The minimum optical phonon frequency and minimum direct gap reported here for 9 crystals of space group I-4 are calculated values. They were obtained with the unnamed code, using HSE06.

```
crystal,min. optical phonon at Γ (cm⁻¹),minimum direct gap (eV)
Zn2GaPN4,178.15,4.4
LiAgB2O4,127.64,5.3
Zn2SiSnP4,96.04,2.2
GeSnS4,83.74,3.3
AlGaCu2S4,79.77,2.6
LiAgB2Se4,59.58,2.9
LiAgB2Te4,47.79,2.1
LiAl2AgTe4,42.17,2.7
ZnAg2SnS4,38.80,1.7
```

- The minimum direct gap is largest for LiAgB2O4 (5.3 eV) and smallest for ZnAg2SnS4 (1.7 eV).
- In general, a larger minimum direct gap is accompanied by a higher minimum optical phonon frequency.
- One deviation from the trend is found when LiAgB2Se4 is compared with Zn2SiSnP4: with a larger minimum direct gap (2.9 eV against 2.2 eV), LiAgB2Se4 nevertheless has a minimum optical phonon frequency that is lower (59.58 cm⁻¹ against 96.04 cm⁻¹).